Selected sheets that contain selenium and their calculated interlayer binding energy and layer spacing

For 10 sheets that contain selenium, the interlayer binding energy and layer spacing given here were obtained from calculations with PET-OMat-S+D3(BJ), performed in UPET.

| crystal | form | binding energy of the two layers (J/m²) | layer spacing (Å) |
|---|---|---|---|
| Ga2SeS | turned 180°, S over a hollow | 0.2809 | 7.773 |
| GaSe | turned 180°, Se over Se | 0.1868 | 8.578 |
| Bi2Se3 | parallel, Se over Se | 0.1818 | 10.525 |
| TiSe2 | turned 180°, Se over Ti | 0.4434 | 6.150 |
| In2SeS | turned 180°, Se over In | 0.2973 | 8.223 |
| PtSeS | parallel, Se over S | 0.3043 | 5.976 |
| Al2TeSe | turned 180°, Se over Te | 0.1852 | 8.919 |
| WSeS | turned 180°, S over Se | 0.3827 | 6.779 |
| Sc2CdSe4 | parallel, Se over Se | 0.1938 | 13.700 |
| MoSe2 | turned 180°, Se over Mo | 0.5313 | 6.397 |

In general, the layer spacing tends to be smaller where the interlayer binding energy is higher. A counterexample is provided by Sc2CdSe4 and Al2TeSe. With an interlayer binding energy of 0.1938 J/m², Sc2CdSe4 exceeds the 0.1852 J/m² of Al2TeSe in this respect, yet its layer spacing is larger: 13.700 Å, as opposed to 8.919 Å for Al2TeSe. The largest layer spacing in the table belongs to Sc2CdSe4, with 13.700 Å. The smallest layer spacing is that of PtSeS, with 5.976 Å.